Calculated change in volume per atom and density of states near the Fermi level of point defects in crystals that contain palladium

For 14 point defects in crystals that contain palladium, the change in volume per atom and density of states near the Fermi level were calculated with PBEsol in the unnamed plane-wave code. The values are given below.

```
crystal	crystal structure	defect	change in volume (%)	DOS within 0.4 eV of the Fermi level (states/eV per atom)
Pd	fcc	Ca-doped, cell of 27 atoms	1.68	1.560
PdPt2	I4/mmm	Ga-doped, cell of 27 atoms	-0.29	1.356
Ti2ZnPd	P4/mmm	Cd-doped, −1% biaxial strain in the (001) plane, cell of 32 atoms	0.99	1.065
FePd3	Cu3Au type	Au-doped, cell of 32 atoms	0.56	1.051
PdSe2	Pa-3	S-doped, cell of 24 atoms	-0.76	0.574
Pd4S	P-42_1c	Se-doped, cell of 40 atoms	0.81	0.568
PdTe	NiAs type	6.25% Bi	3.54	0.520
PdTe2	CdI2 type	5.56% I	0.64	0.487
LaYZn5Pd5	P3m1	Ga-doped, cell of 36 atoms	0.26	0.430
Cd3Pd	Cu3Au type	Fe-doped, cell of 32 atoms	-0.26	0.376
Ni3PdSi4	Pm	16.7% Zn	3.33	0.331
PdPt3Si4	Pm	Sb-doped, cell of 32 atoms	2.37	0.275
NiPdSi	Amm2	Ge-doped, cell of 27 atoms	0.65	0.275
LaScPd6	P4/mmm	In-doped, cell of 32 atoms	0.97	0.243
```

No tendency linking the change in volume per atom to the density of states near the Fermi level can be made out from these values. Averaged over the 3 crystals that contain silicon, the change in volume per atom is 2.12 %. Over the remaining crystals it is 0.74 %.